# Results for crystals of space group I4/mmm that contain tungsten: elastic constant C11 and shear modulus

The following table lists 14 crystals of space group I4/mmm that contain tungsten together with their elastic constant C11 and shear modulus, values that were obtained from PBEsol calculations carried out in VASP.

| crystal | C11 (GPa) | shear modulus (GPa) |
|---|---|---|
| NbW4 | 511.75 | 140 |
| TaW2 | 482.18 | 129 |
| NbW2 | 472.61 | 123 |
| TiTa2W2C5 | 600.98 | 209 |
| WSi2 | 442.95 | 200 |
| Nb2W3 | 445.82 | 111 |
| W2Mo | 527.36 | 146 |
| Sr2WO4 | 347.43 | 72 |
| WMo2 | 514.04 | 137 |
| TiW2 | 357.99 | 65 |
| Al3W2 | 189.99 | 65 |
| W2MoSi6 | 432.49 | 197 |
| AgW4 | 332.55 | 83 |
| Al4CuW | 159.93 | 73 |

As a rough tendency, rather than a strict rule, the shear modulus is higher for those crystals whose elastic constant C11 is higher. An exception can be seen in TaW2 compared with W2MoSi6, since TaW2 has a higher elastic constant C11 (482.18 GPa as opposed to 432.49 GPa) but a lower shear modulus (129 GPa as opposed to 197 GPa).

Averaging the shear modulus separately gives 160 GPa for the 3 crystals that contain molybdenum and 115 GPa for the rest of the table. WSi2 and Nb2W3 have nearly the same elastic constant C11, 442.95 GPa and 445.82 GPa, yet their values of shear modulus differ clearly, at 200 GPa and 111 GPa.